For 13 point defects in crystals that contain titanium, the maximum shift of a host atom, maximum gap near the Fermi level and defect formation energy were calculated with PBE, using VASP. The values are given in the table below.

| crystal | crystal structure | defect | max. shift of a host atom (Å) | max. gap near the Fermi level (eV) | defect formation energy (eV) |
|---|---|---|---|---|---|
| ZrHfTi2O8 | Cmm2 | O vacancy (site 4 of 4), cell of 23 atoms | 0.288 | 2.16 | 5.7 |
| PbTiO3 | P4mm | O vacancy (1-fold site), cell of 29 atoms | 0.095 | 1.36 | 5.1 |
| HfTiPb2O6 | P4mm | O vacancy (next to 1 Hf), cell of 29 atoms | 0.527 | 1.20 | 5.0 |
| Ba2SrHfTi2O9 | P3m1 | Sr interstitial, cell of 31 atoms | 1.161 | 2.36 | 5.0 |
| ZrTi2Pb3O9 | Pmm2 | O vacancy (site 4 of 6), cell of 29 atoms | 0.225 | 0.97 | 4.9 |
| TiSiN2O | Cc | N vacancy (next to 2 Si and 1 Ti), cell of 29 atoms | 0.182 | 1.60 | 4.2 |
| LiTi2SbS6 | R3 | Li-on-Ti antisite (site 2 of 2), cell of 30 atoms | 0.441 | 0.37 | 3.3 |
| TiSiO4 | I-4m2 | Ti interstitial, −1.5% biaxial strain in the (001) plane, cell of 25 atoms | 0.541 | 3.09 | 3.0 |
| Zr2HfTiO8 | P-42m | O interstitial, cell of 25 atoms | 0.638 | 3.12 | 2.1 |
| ZrHf2TiO8 | Cm | Ti-on-Hf antisite (site 2 of 2), cell of 36 atoms | 0.114 | 2.84 | 1.7 |
| BaSrTi2O6 | P4mm | H interstitial, cell of 31 atoms | 0.264 | 2.09 | 1.2 |
| TiSiC2 | P6_3mc | H interstitial, cell of 33 atoms | 0.839 | 1.04 | 0.6 |
| TiO2 | Pnma | Li interstitial, cell of 25 atoms | 0.342 | 2.96 | −1.1 |

The smallest maximum shift of a host atom is obtained for the O vacancy in PbTiO3, with 0.095 Å, and the largest for the Sr interstitial in Ba2SrHfTi2O9, with 1.161 Å. Within this table, the maximum shift of a host atom gives no clear indication of the maximum gap near the Fermi level. All defects were treated as neutral. Their energies are given for atoms exchanged with the pure elements.